For 14 bismuth-doped crystals that contain tellurium, the maximum gap near the Fermi level and change in volume per atom were calculated with PBE in VASP. The values are collected in the following table.

| crystal | crystal structure | defect | max. gap near the Fermi level (eV) | change in volume (%) |
|---|---|---|---|---|
| Ba3Zn3P2TeO14 | P321 | Bi-doped, cell of 46 atoms | 1.5 | 3.346 |
| ZnCd2HgTe4 | I-4 | Bi-doped, cell of 32 atoms | 0.5 | 2.628 |
| GeSn2Te2S | P3m1 | Bi-doped, cell of 24 atoms | 0.4 | 2.401 |
| MgMnTe2 | P-4m2 | Bi-doped, cell of 32 atoms | 0.5 | 2.381 |
| HgCdTe2 | P-4m2 | Bi-doped, cell of 32 atoms | 0.4 | 2.197 |
| Mg4Te2SeS | Pm | Bi-doped, cell of 32 atoms | 0.8 | 1.973 |
| CdHgTeS | Pmm2 | Bi-doped, cell of 32 atoms | 0.2 | 1.893 |
| Mg2Cd2Te3Se | Amm2 | Bi-doped, cell of 32 atoms | 0.6 | 1.740 |
| MgTe | wurtzite | Bi-doped, −0.5% biaxial strain in the (0001) plane, cell of 36 atoms | 1.7 | 0.778 |
| ZnTe | zinc blende | Bi-doped, cell of 32 atoms | 0.8 | 0.475 |
| CsCaYTe3 | Cmcm | Bi-doped, cell of 36 atoms | 1.0 | 0.358 |
| HgWTeO6 | P-42_1m | Bi-doped, cell of 36 atoms | 2.2 | 0.004 |
| Pb3TeSeS | P3m1 | Bi-doped, cell of 24 atoms | 0.3 | -0.403 |
| Mg2TeS | Cm | Bi-doped, +2.4% biaxial strain in the (11-20) plane, cell of 32 atoms | 0.3 | -1.008 |

Among these crystals, Bi-doped HgWTeO6 has the largest maximum gap near the Fermi level, at 2.2 eV, and Bi-doped CdHgTeS the smallest, at 0.2 eV. Here the maximum gap near the Fermi level varies without clear regard to the change in volume per atom. Of the crystals in the table, 5 contain sulfur. Their mean maximum gap near the Fermi level is 0.4 eV, against 1.0 eV for the others.